Crystals of space group Fd-3m: density and lattice parameter a

In this exercise we look at 11 crystals of space group Fd-3m. Their density and lattice parameter a were calculated with LDA, using the unnamed code, and are listed in the table. The mean atomic mass is not a result of the calculations. It follows directly from the formula.

```
crystal  mean atomic mass (u)  density (g/cm³)   a (Å)
TiO2                     26.6            1.875   8.271
MnNiS2                   44.4            5.633   9.429
FeNiS2                   44.7            5.898   9.302
Y2Ru2O7                  44.7            6.570   9.982
Y2Hf2O7                  58.8            7.832  10.313
SnS2                     60.9            4.516  10.246
Y2Pt2O7                  61.8            8.891  10.053
SnSe2                    92.2            6.007  10.696
SnTe2                   124.6            6.998  11.239
HfTe2                   144.6            8.381  11.120
PtTe2                   150.1            9.023  10.986
```

The density ranges from 1.875 g/cm³ for TiO2 to 9.023 g/cm³ for PtTe2. In most cases, a crystal with a higher mean atomic mass also has a higher density.

Compare SnSe2 with Y2Hf2O7. The mean atomic mass of SnSe2 is higher (92.2 u against 58.8 u), while its density is lower (6.007 g/cm³ against 7.832 g/cm³). Why is SnSe2 the less dense crystal when its atoms are heavier than those of Y2Hf2O7? The volume per atom decides it. It is 25.5 Å³ for SnSe2 and 12.5 Å³ for Y2Hf2O7, and since density is mean atomic mass over volume per atom, the larger volume wins.